**Formation energy, Fermi velocity, density of states near the Fermi level and mean nearest-neighbour distance for crystals that contain zirconium**

For 9 crystals that contain zirconium, the formation energy, Fermi velocity, density of states near the Fermi level and mean nearest-neighbour distance were calculated with PBE in VASP 6.6.1. The values are given below.

| crystal | structure | formation energy (eV/atom) | mean Fermi velocity (×10⁵ m/s) | DOS within 0.2 eV of the Fermi level (states/eV per atom) | mean nearest-neighbour distance (Å) |
|---|---|---|---|---|---|
| ZrHfSiC | P4/mmm | -0.414 | 4.3 | 0.19 | 2.5232 |
| ZrInCN | P4/mmm | -0.121 | 7.3 | 0.21 | 2.3133 |
| ZrInFeAu | P4mm | -0.210 | 3.9 | 0.51 | 2.8166 |
| ZrMoN2 | R-3m | -0.940 | 4.8 | 0.54 | 2.2282 |
| ZrAg | P4/nmm | -0.132 | 4.8 | 0.58 | 2.9268 |
| ZrNbSiGe | R3m | -0.462 | 3.5 | 0.60 | 2.6178 |
| ZrAs | NiAs type | -1.096 | 4.2 | 0.61 | 2.7636 |
| Zr3Cd | Cu3Au type | -0.081 | 2.7 | 0.97 | 3.1543 |
| ZrRu2Mo | P4/mmm | -0.125 | 3.0 | 1.25 | 2.7256 |

Where the density of states near the Fermi level is higher, the Fermi velocity is mostly lower. An exception is ZrAg: its density of states near the Fermi level is higher than that of ZrInFeAu (0.58 states/eV per atom against 0.51 states/eV per atom), yet its Fermi velocity is higher (4.8 ×10⁵ m/s against 3.9 ×10⁵ m/s).